The table gives calculated density and Poisson's ratio for 11 crystals that contain tantalum. The calculations were done in UPET at the PET-OMAD-S level. We did not need any calculation for the mean atomic mass, because it comes straight from the formula.

| crystal | structure | mean atomic mass (u) | density (g/cm³) | Poisson's ratio |
|---|---|---|---|---|
| Ta3Au | Fm-3m | 185.0 | 17.75 | 0.398 |
| TaW3N4 | Amm2 | 98.6 | 15.97 | 0.322 |
| Ta6AlSiC4 | P-6m2 | 99.1 | 12.80 | 0.276 |
| HfTa2NbC4 | Pmm2 | 85.2 | 12.58 | 0.264 |
| Ta5Sb3As | Cm | 149.4 | 12.49 | 0.259 |
| TaAlRu2 | P4/mmm | 102.5 | 11.87 | 0.271 |
| TaSb2 | C2/m | 141.5 | 10.61 | 0.226 |
| TaNb2C3 | I4/mmm | 67.1 | 10.13 | 0.282 |
| TaVB4 | Immm | 45.9 | 9.04 | 0.174 |
| TaNbRe2Si8 | P-1 | 72.6 | 8.89 | 0.209 |
| HfTiTa2Si8 | Pm | 67.7 | 7.64 | 0.263 |

In general, the density and the Poisson's ratio go up together, although not in every case. This does not hold for HfTa2NbC4 and TaNb2C3, though: the density of HfTa2NbC4 is higher (12.58 g/cm³ compared with 10.13 g/cm³), yet its Poisson's ratio is lower than that of TaNb2C3 (0.264 compared with 0.282).